Consider the following 18 crystals that contain lead. Their minimum optical phonon frequency, elastic constant C44 and shear modulus were calculated using UPET 0.3.1 at the PET-OMat-S level, and the results are given in the table.

```
crystal,structure,min. optical phonon at Γ (cm⁻¹),C44 (GPa),shear modulus (GPa)
Si4PbC5,I-4,180.55,189,144
Si5PbN8,R-3m,126.85,177,183
Fe2CoPb,F-43m,145.34,70,45
NiMoPb2O6,Fm-3m,-122.19,64,57
Cr6GaPb,Pm-3,91.83,56,67
Ba3Mn4PbO12,P-3m1,-147.19,52,65
ZnWPb2O6,Fm-3m,-144.67,51,41
Fe2SnPbO6,R3,84.32,43,52
Pb7Se3S4,R-3m,20.67,39,25
ScTaPd2Pb2,R3m,59.47,34,38
Si3Ge5Pb3C,P3m1,22.90,26,27
La3Pb,Cu3Au type,68.53,26,18
Al7Pb,P4/mmm,64.81,21,16
YPbBi2,P4/mmm,46.03,18,13
Ac2ZnPb,Heusler,67.79,17,12
WGe3Pb3O12,R3,54.14,13,9
ZnPbSeS,R3m,36.99,10,14
CaAl2SiPb,P3m1,55.24,2,5
```

Looking down the shear modulus column, the values run from 5 GPa for CaAl2SiPb up to 183 GPa for Si5PbN8. As a general tendency, where the shear modulus is higher, the elastic constant C44 is higher too. This does not hold for every pair. Although the shear modulus of Ba3Mn4PbO12 (65 GPa) is higher than that of Fe2CoPb (45 GPa), the elastic constant C44 of Ba3Mn4PbO12 is lower: 52 GPa against 70 GPa. Taking the 4 crystals that contain silicon on their own, we find a mean shear modulus of 90 GPa. For the remainder the mean is 34 GPa. If any of the tabulated phonon frequencies is negative, we conclude that the structure is not stable in this form, since a negative value here represents an imaginary frequency.